### Density and longitudinal speed of sound of crystals that contain scandium from calculation

The table below lists 10 crystals that contain scandium together with their density and longitudinal speed of sound, all of which were calculated with PBEsol in VASP 6.6.1.

```
crystal	structure	density (g/cm³)	longitudinal speed of sound (km/s)
Sc2TiSnO7	Cm	4.1	6.753
Sc2TeS2	Immm	3.9	4.985
LiSc	CsCl type	2.1	5.578
ScHfB4	Pmmm	7.6	8.495
ScAl2InN4	P4/mmm	5.4	8.835
ScAl2In	P4/mmm	4.8	5.782
ScCo2Si2	I4/mmm	5.5	7.397
LaSc2S4Br	P4/mmm	3.2	4.937
YScInN3	Pmmm	6.3	7.287
Sc3GaN4	Cmmm	5.0	8.855
```

ScHfB4 stands out with a density of 7.6 g/cm³, the highest in the table, while the density of LiSc, at 2.1 g/cm³, is the lowest. A general trend links the two properties, in that a higher longitudinal speed of sound usually comes with a higher density. Sc3GaN4 and YScInN3 run against this tendency. Sc3GaN4 has the higher longitudinal speed of sound (8.855 km/s against 7.287 km/s), while its density of 5.0 g/cm³ is lower than the 6.3 g/cm³ of YScInN3.